The table lists the formation energy, band gap and mean nearest-neighbour distance of 6 crystals that contain germanium, all calculated with revTPSS in VASP 6.6.1.

| crystal | formation energy (eV/atom) | band gap (eV) | mean nearest-neighbour distance (Å) |
|---|---|---|---|
| HfGeO4 (P-42_1m) | -2.523 | 2.48 | 1.951 |
| Ca2Ge (antifluorite) | -0.627 | 0.49 | 3.077 |
| Si3Ge4Sn (P-43m) | 0.067 | 0.24 | 2.453 |
| Ge5Sn3 (P-43m) | 0.032 | 0.00 | 2.567 |
| Fe2CoGe (F-43m) | -0.257 | 0.00 | 2.443 |
| Si3Ge4C (Pm) | 0.283 | 0.00 | 2.194 |

The formation energy and the band gap tend to move in opposite directions: crystals with a higher formation energy mostly show a smaller band gap. With a formation energy of 0.067 eV/atom, Si3Ge4Sn exceeds Fe2CoGe (-0.257 eV/atom) in this respect, yet the band gap of Si3Ge4Sn, 0.24 eV, is larger than that of Fe2CoGe, 0.00 eV.